## Calculated band gap and effective electron mass for crystals that contain sodium

Below are calculated band gap and effective electron mass for 9 crystals that contain sodium. Method: SCAN, program: GPAW. Before these calculations, the structures had been relaxed with r2SCAN. Mean atomic mass is listed for reference. It follows from the formula.

| crystal | band gap (eV) | electron mass (mₑ) | mean atomic mass (u) |
|---|---|---|---|
| Na3GaF6 (Fm-3m) | 6.4 | 0.6 | 25.3 |
| Rb2NaRhF6 (Fm-3m) | 2.7 | 2.0 | 41.1 |
| NaLiNb2O6 (R3) | 3.8 | 1.4 | 31.2 |
| NaTl2RhF6 (Fm-3m) | 2.4 | 0.9 | 64.9 |
| KNaNb2O6 (R3) | 2.9 | 0.8 | 34.4 |
| K2NaRhF6 (Fm-3m) | 2.7 | 2.0 | 31.8 |
| Na3InF6 (Fm-3m) | 5.6 | 0.6 | 29.8 |
| Na3AlF6 (Fm-3m) | 7.0 | 0.6 | 21.0 |
| Na3ScF6 (Fm-3m) | 6.5 | 0.6 | 22.8 |

The band gap runs from 2.4 eV for NaTl2RhF6 up to 7.0 eV for Na3AlF6. Mean atomic mass and band gap tend to move in opposite directions here. The crystals with a higher mean atomic mass mostly show a smaller band gap. Compare KNaNb2O6 and K2NaRhF6: KNaNb2O6 has a mean atomic mass of 34.4 u and K2NaRhF6 one of 31.8 u, so KNaNb2O6 has the higher mean atomic mass. Its band gap is larger, though: 2.9 eV for KNaNb2O6, 2.7 eV for K2NaRhF6. Averaged over the 3 crystals that contain rhodium, the band gap is 2.6 eV. For the rest it is 5.4 eV.